The table lists maximum zone-centre phonon frequency without LO shift and lattice parameter a for 12 crystals with the fluorite structure. All values were calculated with revPBE in GPAW.

```
crystal,"max. phonon at Γ, no LO shift (cm⁻¹)",a (Å)
VO2,536.7,4.79
MgF2,371.8,5.05
HfO2,563.4,5.12
ZrO2,546.9,5.13
SnO2,501.6,5.16
CoSi2,327.9,5.39
CeO2,409.9,5.50
CdF2,272.9,5.54
CaF2,293.3,5.59
RuSi2,244.0,5.71
SrF2,259.5,5.94
BaF2,223.7,6.35
```

Crystals with a larger lattice parameter a mostly have a lower maximum zone-centre phonon frequency without LO shift. HfO2 and VO2 are one exception. The lattice parameter a of HfO2 is larger (5.12 Å against 4.79 Å). But its maximum zone-centre phonon frequency without LO shift is higher (563.4 cm⁻¹ against 536.7 cm⁻¹). The lattice parameter a rises down the group in MgF2 5.05 Å, CaF2 5.59 Å, SrF2 5.94 Å, BaF2 6.35 Å. There is no step where it falls.